### Exercise: comparing surface energy, density of states near the Fermi level, mean nearest-neighbour distance and work function across films that contain copper

Here are 8 films that contain copper together with their surface energy, density of states near the Fermi level, mean nearest-neighbour distance and work function. These values are calculated, not measured: the method is PW91, and the program is SIESTA 5.4.2.

| crystal | crystal structure | film | surface energy (J/m²) | DOS within 0.2 eV of the Fermi level (states/eV per atom) | mean nearest-neighbour distance (Å) | work function (eV) |
|---|---|---|---|---|---|---|
| CoCu(11-20) | WC type | 6.1 Å | 2.3 | 1.09 | 2.384 | 4.147 |
| GaCu3(0001) | P6_3/mmc | 6.4 Å | 1.4 | 0.43 | 2.613 | 4.660 |
| CuAu3Sn4(100) | C2/m | 16.5 Å | 0.9 | 0.46 | 2.733 | 4.178 |
| LaCuSbO(100) | P4/nmm | 6.1 Å | 0.8 | 0.14 | 2.440 | 2.477 |
| Ni2CuIr(110) | Pmmm | 8.4 Å | 2.3 | 1.73 | 2.539 | 5.006 |
| CuO(101) | P4_2/mmc | 10.3 Å | 0.8 | 0.61 | 1.905 | 5.558 |
| TiCu(100) | P4/nmm | 9.4 Å | 2.2 | 0.85 | 2.569 | 3.057 |
| Al2CuAg(100) | Imm2 | 4.4 Å | 1.2 | 0.51 | 2.574 | 4.182 |

As a rule, surface energy and density of states near the Fermi level move together in this table. A higher surface energy tends to come with a higher density of states near the Fermi level, though not in every case. A departure from this is found for GaCu3(0001) and CuO(101). Although the surface energy of GaCu3(0001) is higher (1.4 J/m² versus 0.8 J/m²), its density of states near the Fermi level is lower (0.43 states/eV per atom versus 0.61 states/eV per atom).